**The elastic constant C13, maximum zone-centre phonon frequency without LO shift and elastic constant C12 of crystals of space group R-3m**

Here are 6 crystals of space group R-3m with their elastic constant C13, maximum zone-centre phonon frequency without LO shift and elastic constant C12. None of these numbers were measured. They come from PET-OMAD-S calculations run in UPET 0.3.1.

```
crystal,C13 (GPa),"max. phonon at Γ, no LO shift (cm⁻¹)",C12 (GPa)
W2SiC,201.15,770,269
HfTi4N5,190.29,611,134
PdIrO2,188.75,660,132
TaAgAs2,90.74,230,64
Zn3In2,39.27,203,44
Ca4Au2PbBi,27.77,183,40
```

There is a clear trend. A higher maximum zone-centre phonon frequency without LO shift tends to come with a higher elastic constant C13. A few crystals may break it. Not every crystal fits. PdIrO2 has a higher maximum zone-centre phonon frequency without LO shift than HfTi4N5, 660 cm⁻¹ against 611 cm⁻¹. Yet its elastic constant C13 is lower, 188.75 GPa against 190.29 GPa. The maximum zone-centre phonon frequency without LO shift ranges from 183 cm⁻¹ for Ca4Au2PbBi up to 770 cm⁻¹ for W2SiC.